For 16 crystals that contain calcium, the minimum direct gap, effective hole mass and formation energy were calculated with PBEsol using SIESTA 5.4.2, and the results are given below.

```
crystal    structure  minimum direct gap (eV)  hole mass (mₑ)  formation energy (eV/atom)
Ca3PbF8         Cmmm                      5.0           4.243                      -3.711
Ca2HfO4       I4/mmm                      3.7           1.380                      -3.403
SrCaZr2O6      I-42m                      3.7           0.949                      -3.560
Ca3Zr2O7      I4/mmm                      3.3           1.317                      -3.256
Ca2ZrO4       I4/mmm                      3.3           1.367                      -3.329
CaTiN2         I-42d                      2.6           1.012                      -1.695
Ca3Te2Se       P-6m2                      2.5           0.421                      -1.763
Ca2TaBiO6       I4/m                      2.5           0.492                      -2.611
CaTiO3        I4/mcm                      2.3           1.925                      -3.388
Ca2ScBiO6        R-3                      2.1           1.528                      -2.622
CaZnO2         P-4m2                      1.8           3.863                      -2.328
CaSiAs2        I-42d                      1.3           0.252                      -0.598
CaAg2S2        P-3m1                      0.9           0.380                      -0.965
Ca3In2P4        Pnnm                      0.7           0.203                      -0.860
CaZr2PbS6       Pmm2                      0.7           0.729                      -1.481
CaMg2Bi2       P-3m1                      0.5           0.095                      -0.575
```

Most crystals with a larger minimum direct gap show a lower formation energy, although the pattern is not strict. The tendency does not hold for CaTiN2 and Ca2ScBiO6. With 2.6 eV against 2.1 eV, CaTiN2 leads in minimum direct gap, while its formation energy of -1.695 eV/atom is higher than the -2.622 eV/atom of Ca2ScBiO6.

Likewise, CaSiAs2 has a larger minimum direct gap than CaZr2PbS6, with 1.3 eV against 0.7 eV, and yet the formation energy of CaSiAs2, at -0.598 eV/atom, is higher than the value of -1.481 eV/atom for CaZr2PbS6. The mean formation energy is -3.062 eV/atom among the 8 crystals that contain oxygen and -1.456 eV/atom among the others. The highest formation energy in the table belongs to CaMg2Bi2 (-0.575 eV/atom), the lowest to Ca3PbF8 (-3.711 eV/atom).